Crystals of space group P-3m1, calculated density, effective electron mass, volume per atom and formation energy

Below are 11 crystals of space group P-3m1 with their density, effective electron mass, volume per atom and formation energy. All values were calculated with PBEsol using the unnamed code.

| crystal | density (g/cm³) | electron mass (mₑ) | volume per atom (Å³) | formation energy (eV/atom) |
|---|---|---|---|---|
| Cs5RbCl6 | 3.3 | 0.4 | 39.974 | -2.02 |
| InAlN2 | 5.6 | 0.2 | 12.534 | -0.48 |
| LaAl2BiO6 | 6.3 | 0.5 | 13.105 | -2.54 |
| In2AuCl3 | 5.6 | 0.3 | 26.256 | -0.44 |
| MgSc2HfO6 | 5.4 | 1.0 | 12.038 | -3.22 |
| LaYAl2O6 | 5.0 | 0.4 | 12.501 | -3.20 |
| YScAl2O6 | 4.3 | 0.4 | 10.981 | -3.31 |
| Sr5Ta2Nb2O15 | 6.5 | 0.7 | 13.139 | -3.06 |
| MgHfIn2O6 | 7.0 | 0.3 | 12.614 | -2.24 |
| HfGeO4 | 3.5 | 0.5 | 25.128 | -2.36 |
| Cs5RbI6 | 3.8 | 0.3 | 54.454 | -1.70 |

The tendency is clear but not strict: a higher formation energy usually means a smaller effective electron mass. Sr5Ta2Nb2O15 and YScAl2O6 do not fit. The formation energy is higher for Sr5Ta2Nb2O15 (-3.06 eV/atom against -3.31 eV/atom), while the effective electron mass of Sr5Ta2Nb2O15 is larger (0.7 mₑ against 0.4 mₑ). The trend fails for HfGeO4 and LaYAl2O6 as well: although HfGeO4 has the higher formation energy of the two (-2.36 eV/atom, compared with -3.20 eV/atom for LaYAl2O6), its effective electron mass of 0.5 mₑ is larger than the 0.4 mₑ of LaYAl2O6. Averaged over the 7 crystals that contain oxygen, the formation energy is -2.85 eV/atom. For the remaining crystals it is -1.16 eV/atom. Compare MgSc2HfO6 and LaYAl2O6: formation energy -3.22 eV/atom and -3.20 eV/atom, effective electron mass 1.0 mₑ and 0.4 mₑ. Similar in one, clearly apart in the other.